**Crystals of space group P6/mmm that contain platinum: calculated density, lattice parameter a and formation energy**

For 6 crystals of space group P6/mmm that contain platinum, the density, lattice parameter a and formation energy were calculated with PBE using VASP 6.6.1, and the values are given below.

```
crystal   density (g/cm³)   a (Å)  formation energy (eV/atom)
NaPt3B               13.6  5.5979                       −0.44
NaPt3C               13.8  5.6321                        0.03
CaPt5                15.2  5.3846                       −0.53
SrCaPt10             15.3  5.4264                       −0.53
BaSrPt10             15.5  5.5397                       −0.51
LaPt5                16.2  5.4477                       −0.76
```

The largest lattice parameter a in the table is found for NaPt3C (5.6321 Å), the smallest for CaPt5 (5.3846 Å). Crystals with a higher formation energy tend to have a larger lattice parameter a as well. This tendency is not followed by CaPt5 and LaPt5. Although CaPt5 has the higher formation energy (−0.53 eV/atom, compared with −0.76 eV/atom for LaPt5), its lattice parameter a of 5.3846 Å is smaller than the 5.4477 Å of LaPt5.